**Table of outward shift of the neighbours and gap between filled and empty levels for sulfur vacancies**

Each of the 9 sulfur vacancies below is given with its outward shift of the neighbours and gap between filled and empty levels. These were calculated with PBE in VASP 6.6.1.

| crystal | crystal structure | defect | mean outward shift of neighbours (Å) | gap between filled and empty levels (eV) |
|---|---|---|---|---|
| BaTiS3 | Amm2 | S vacancy (5-fold site), cell of 29 atoms | 0.09 | 0.000 |
| Sr2SeS | P4/nmm | S vacancy (site 1 of 2), cell of 31 atoms | 0.01 | 0.000 |
| Mg3ZnS4 | Pm-3m | S vacancy (next to 6 Mg), cell of 31 atoms | 0.02 | 0.000 |
| Al5CuS8 | F-43m | S vacancy (next to 3 Al and 1 Cu), cell of 27 atoms | -0.11 | 0.815 |
| Zr2HfGeS8 | P-42m | S vacancy (3-fold site), cell of 23 atoms | 0.09 | 0.914 |
| Sc2ZnS4 | spinel | S vacancy, cell of 27 atoms | -0.23 | 0.926 |
| Mg4Te3S | P-4m2 | S vacancy, +0.75% biaxial strain in the (001) plane, cell of 31 atoms | -0.13 | 1.178 |
| Zn5CdS6 | P3m1 | S vacancy (site 4 of 6), cell of 35 atoms | -0.08 | 1.458 |
| Mg3Zn3SeS5 | P3m1 | S vacancy (site 3 of 5), cell of 35 atoms | -0.22 | 1.492 |

A larger gap between filled and empty levels goes with a smaller outward shift of the neighbours in most cases here. One exception is the S vacancy in Zr2HfGeS8 against the S vacancy in Sr2SeS. The S vacancy in Zr2HfGeS8 has the larger gap between filled and empty levels (0.914 eV against 0.000 eV), but its outward shift of the neighbours is larger: 0.09 Å against 0.01 Å.

The 4 crystals that contain zinc have a mean outward shift of the neighbours of -0.13 Å. The rest average -0.01 Å. Compare the S vacancy in Zr2HfGeS8 and the S vacancy in Sc2ZnS4. Their gap between filled and empty levels is almost equal (0.914 eV and 0.926 eV), but their outward shift of the neighbours is not (0.09 Å and -0.23 Å).